### A table of outward shift of the neighbours, defect formation energy and maximum shift of a host atom for zinc vacancies in crystals that contain oxygen

We calculated the outward shift of the neighbours, defect formation energy and maximum shift of a host atom of 17 zinc vacancies in crystals that contain oxygen with PBEsol. The calculations used the unnamed code. The table gives the results.

<table>
<tr><th>crystal</th><th>crystal structure</th><th>defect</th><th>mean outward shift of neighbours (Å)</th><th>defect formation energy (eV)</th><th>max. shift of a host atom (Å)</th></tr>
<tr><td>ZnO</td><td>R3m</td><td>Zn vacancy (site 1 of 4), cell of 31 atoms</td><td>0.159</td><td>2.537</td><td>0.2</td></tr>
<tr><td>MgZnO2</td><td>C2/m</td><td>Zn vacancy (site 1 of 2), cell of 23 atoms</td><td>0.108</td><td>4.455</td><td>0.1</td></tr>
<tr><td>Zn3CdSn2O8</td><td>Pm</td><td>Zn vacancy (site 1 of 3), cell of 27 atoms</td><td>0.080</td><td>4.722</td><td>1.8</td></tr>
<tr><td>MgZnSiO4</td><td>Imma</td><td>Zn vacancy, cell of 27 atoms</td><td>0.088</td><td>4.821</td><td>0.1</td></tr>
<tr><td>Mg5ZnO6</td><td>Amm2</td><td>Zn vacancy, cell of 47 atoms</td><td>0.174</td><td>4.862</td><td>0.2</td></tr>
<tr><td>Mg3ZnO4</td><td>Cmmm</td><td>Zn vacancy, cell of 31 atoms</td><td>0.110</td><td>5.319</td><td>0.1</td></tr>
<tr><td>Mg2ZnO3</td><td>P-3m1</td><td>Zn vacancy, cell of 23 atoms</td><td>0.084</td><td>5.467</td><td>0.1</td></tr>
<tr><td>MgZn7O8</td><td>P3m1</td><td>Zn vacancy (site 5 of 7), cell of 47 atoms</td><td>0.236</td><td>5.487</td><td>0.3</td></tr>
<tr><td>MgZn3O4</td><td>Cm</td><td>Zn vacancy (site 1 of 3), −2.4% biaxial strain in the (11-20) plane, cell of 31 atoms</td><td>0.206</td><td>5.540</td><td>0.5</td></tr>
<tr><td>Mg2Zn3CdO6</td><td>R3</td><td>Zn vacancy, cell of 23 atoms</td><td>0.474</td><td>5.629</td><td>0.8</td></tr>
<tr><td>ZnCdO2</td><td>Pmn2_1</td><td>Zn vacancy, cell of 31 atoms</td><td>0.237</td><td>5.660</td><td>0.3</td></tr>
<tr><td>CaZn5O6</td><td>P3m1</td><td>Zn vacancy (site 3 of 5), cell of 35 atoms</td><td>0.562</td><td>5.661</td><td>1.2</td></tr>
<tr><td>MgZn4Cd3O8</td><td>Cm</td><td>Zn vacancy (site 3 of 3), cell of 31 atoms</td><td>0.168</td><td>5.704</td><td>0.3</td></tr>
<tr><td>Mg2ZnCdO4</td><td>P3m1</td><td>Zn vacancy, cell of 31 atoms</td><td>0.188</td><td>5.812</td><td>0.2</td></tr>
<tr><td>ZnGeO3</td><td>R-3</td><td>Zn vacancy, cell of 39 atoms</td><td>0.062</td><td>5.968</td><td>0.2</td></tr>
<tr><td>Zn4SiSnO8</td><td>I-4</td><td>Zn vacancy, cell of 27 atoms</td><td>0.101</td><td>6.237</td><td>0.2</td></tr>
<tr><td>Zn2SiO4</td><td>I-42d</td><td>Zn vacancy, cell of 27 atoms</td><td>0.102</td><td>6.445</td><td>0.1</td></tr>
</table>

Outward shift of the neighbours and defect formation energy vary without a clear pattern across the table. The highest defect formation energy in the table belongs to the Zn vacancy in Zn2SiO4 (6.445 eV). The lowest defect formation energy belongs to the Zn vacancy in ZnO (2.537 eV). Neutral defects are assumed throughout. Energies refer to the pure elements as the source and sink of atoms.